**The mean nearest-neighbour distance, density of states near the Fermi level, density and formation energy of crystals of space group R3m**

In the table that follows, 17 crystals of space group R3m are listed together with their mean nearest-neighbour distance, density of states near the Fermi level, density and formation energy, as calculated with LDA in GPAW 26.7.0.

| crystal | mean nearest-neighbour distance (Å) | DOS within 0.2 eV of the Fermi level (states/eV per atom) | density (g/cm³) | formation energy (eV/atom) |
|---|---|---|---|---|
| HfMoC | 2.13 | 0.64 | 11.7 | -0.44 |
| HfTaC | 2.18 | 0.60 | 14.3 | -0.61 |
| GePbBi2 | 3.00 | 0.57 | 10.1 | 0.18 |
| HfTiC | 2.14 | 0.54 | 9.4 | -0.68 |
| SnPbBi2 | 3.12 | 0.53 | 10.0 | 0.10 |
| HfWSiC | 2.26 | 0.43 | 12.2 | -0.38 |
| Cu2AsBr | 2.30 | 0.35 | 6.1 | -0.05 |
| LiAlPBr | 2.34 | 0.32 | 2.6 | -0.31 |
| ZrAs | 2.66 | 0.26 | 7.1 | -1.22 |
| SiGeSn2 | 2.56 | 0.18 | 5.2 | 0.17 |
| BeGeBi2 | 2.55 | 0.16 | 7.8 | 0.26 |
| BeGeSb2 | 2.46 | 0.13 | 5.6 | 0.09 |
| SiSn2Pb | 2.65 | 0.11 | 6.3 | 0.21 |
| Hg2AsI | 2.65 | 0.10 | 7.8 | -0.18 |
| Ga2GeTe | 2.49 | 0.08 | 5.5 | -0.13 |
| Ge3Sn | 2.49 | 0.06 | 5.6 | 0.04 |
| InBAsN | 1.82 | 0.04 | 6.2 | -0.21 |

- The density tends to be higher where the density of states near the Fermi level is higher.
- An exception is provided by LiAlPBr and Hg2AsI. The density of states near the Fermi level is higher for LiAlPBr, at 0.32 states/eV per atom compared with 0.10 states/eV per atom, yet the density of LiAlPBr is lower, at 2.6 g/cm³ compared with 7.8 g/cm³.
- A mean density of 11.9 g/cm³ is obtained for the 4 crystals that contain hafnium, as compared with 6.6 g/cm³ for the others.